### Table of density of states near the Fermi level and minimum optical phonon frequency: crystals of space group R-3m

Below are density of states near the Fermi level and minimum optical phonon frequency for 12 crystals of space group R-3m. The values come from PBE calculations run in GPAW 26.7.0.

```json
[
  {"crystal": "Zr2BC", "DOS within 0.2 eV of the Fermi level (states/eV per atom)": 0.432, "min. optical phonon at Γ (cm⁻¹)": 186.45},
  {"crystal": "As", "DOS within 0.2 eV of the Fermi level (states/eV per atom)": 0.440, "min. optical phonon at Γ (cm⁻¹)": 179.61},
  {"crystal": "Zr2Si", "DOS within 0.2 eV of the Fermi level (states/eV per atom)": 0.429, "min. optical phonon at Γ (cm⁻¹)": 174.92},
  {"crystal": "HfTiH4", "DOS within 0.2 eV of the Fermi level (states/eV per atom)": 0.384, "min. optical phonon at Γ (cm⁻¹)": 156.60},
  {"crystal": "NbMn", "DOS within 0.2 eV of the Fermi level (states/eV per atom)": 0.989, "min. optical phonon at Γ (cm⁻¹)": 146.95},
  {"crystal": "Hf2Si", "DOS within 0.2 eV of the Fermi level (states/eV per atom)": 0.411, "min. optical phonon at Γ (cm⁻¹)": 132.28},
  {"crystal": "CaZrBi2", "DOS within 0.2 eV of the Fermi level (states/eV per atom)": 0.281, "min. optical phonon at Γ (cm⁻¹)": 82.97},
  {"crystal": "SnC", "DOS within 0.2 eV of the Fermi level (states/eV per atom)": 0.140, "min. optical phonon at Γ (cm⁻¹)": 76.17},
  {"crystal": "FeCoSi4", "DOS within 0.2 eV of the Fermi level (states/eV per atom)": 0.598, "min. optical phonon at Γ (cm⁻¹)": 76.12},
  {"crystal": "SiSn", "DOS within 0.2 eV of the Fermi level (states/eV per atom)": 0.224, "min. optical phonon at Γ (cm⁻¹)": 53.43},
  {"crystal": "AlCuTe2", "DOS within 0.2 eV of the Fermi level (states/eV per atom)": 0.468, "min. optical phonon at Γ (cm⁻¹)": 46.76},
  {"crystal": "Hg2SeS", "DOS within 0.2 eV of the Fermi level (states/eV per atom)": 0.466, "min. optical phonon at Γ (cm⁻¹)": -110.76}
]
```

Zr2BC has the highest minimum optical phonon frequency in the table, 186.45 cm⁻¹. Hg2SeS has the lowest, -110.76 cm⁻¹. In this table, density of states near the Fermi level and minimum optical phonon frequency show no clear relation. Nearly equal density of states near the Fermi level (0.468 states/eV per atom for AlCuTe2, 0.466 states/eV per atom for Hg2SeS) comes here with clearly different minimum optical phonon frequency, 46.76 cm⁻¹ against -110.76 cm⁻¹.

Imaginary frequencies appear in the table as negative values. Where one occurs, the structure is not stable as given.